A data brief on crystals that contain germanium: density and formation energy

For 17 crystals that contain germanium, the density and formation energy were calculated with PBEsol, using VASP, and are listed in the table. Mean atomic masses are derived from the formulas and are not outputs of the calculations.

| crystal | density (g/cm³) | formation energy (eV/atom) | mean atomic mass (u) |
|---|---|---|---|
| Ta3Ge (Cu3Au type) | 15.203 | -0.1016 | 154 |
| Pt6Si2Ge (Cmcm) | 15.294 | -0.6336 | 144 |
| PtGe (P2_13) | 13.842 | -0.3242 | 134 |
| BaZnGeSb2 (P-6m2) | 5.287 | -0.2676 | 104 |
| Pd2Pt6Si7Ge (Pm) | 11.456 | -0.6927 | 103 |
| Ga2GeTe4 (I-4m2) | 6.458 | -0.0690 | 103 |
| SiGePb (Imma) | 6.287 | 0.2773 | 103 |
| PdRuGe (P6_3/mmc) | 11.022 | -0.1132 | 93 |
| LaYGe4 (P6/mmm) | 6.524 | -0.6445 | 86 |
| NiRu5Si3Ge3 (Imm2) | 9.358 | -0.3987 | 72 |
| Si4Ge9Sn3 (P3m1) | 4.832 | 0.0795 | 70 |
| GeSn4C5 (R3m) | 6.483 | 0.8924 | 61 |
| MgGeSnS3 (P3m1) | 4.260 | -0.6850 | 52 |
| Zr2TaGeO8 (P-4m2) | 7.196 | -2.7542 | 47 |
| MgGeSeC (R3m) | 4.022 | 0.3309 | 47 |
| SiGe4SnN8 (Pm) | 5.124 | -0.2609 | 39 |
| Si14GeSn (Amm2) | 2.895 | 0.0377 | 37 |

Crystals with a higher mean atomic mass tend to have a higher density as well. For BaZnGeSb2 and NiRu5Si3Ge3, the relation is reversed. The mean atomic mass of BaZnGeSb2 is higher (104 u against 72 u), but its density is lower (5.287 g/cm³ against 9.358 g/cm³).

Even with heavier atoms, BaZnGeSb2 ends up less dense than NiRu5Si3Ge3. Each atom of BaZnGeSb2 occupies 32.59 Å³, while each atom of NiRu5Si3Ge3 occupies 12.81 Å³, and density is mean atomic mass over volume per atom. On average, the density is 13.531 g/cm³ for the 3 crystals that contain platinum, and 6.782 g/cm³ for the rest.